**Distance to the site's neighbours and maximum atomic spin moment of fluorine-doped crystals that contain oxygen**

Below are 8 fluorine-doped crystals that contain oxygen with their distance to the site's neighbours and maximum atomic spin moment. Each value was calculated in VASP with PBEsol.

\begin{tabular}{lrrrr}
\hline
crystal & crystal structure & defect & mean distance to neighbours (Å) & max. spin moment of an atom (μB) \\
\hline
YScO3 & R32 & F-doped, cell of 30 atoms & 2.3693 & 0.15 \\
SbAsO4 & – & F-doped, sheet, cell of 24 atoms & 1.9264 & 0.23 \\
LiAsO3 & R-3 & F-doped, cell of 40 atoms & 2.0103 & 0.26 \\
TiSi3O8 & Immm & F-doped, cell of 36 atoms & 1.9887 & 0.32 \\
SiGeO4 & P2\_1 & F-doped, cell of 24 atoms & 2.0935 & 0.34 \\
LaB2ClO4 & P-1 & F-doped, cell of 32 atoms & 1.4810 & 0.34 \\
Cs3TaO8 & I-42m & F-doped, cell of 24 atoms & 2.0176 & 0.39 \\
MnP2O6 & P-31m & F-doped, cell of 27 atoms & 1.9596 & 4.32 \\
\hline
\end{tabular}

In this table, the distance to the site's neighbours says little about the maximum atomic spin moment. F-doped SbAsO4 and F-doped MnP2O6 are close in distance to the site's neighbours, with 1.9264 Å and 1.9596 Å. Still, their values of maximum atomic spin moment are far apart, 0.23 μB and 4.32 μB. F-doped YScO3 has the largest distance to the site's neighbours in the table, 2.3693 Å. F-doped LaB2ClO4 has the smallest distance to the site's neighbours, 1.4810 Å.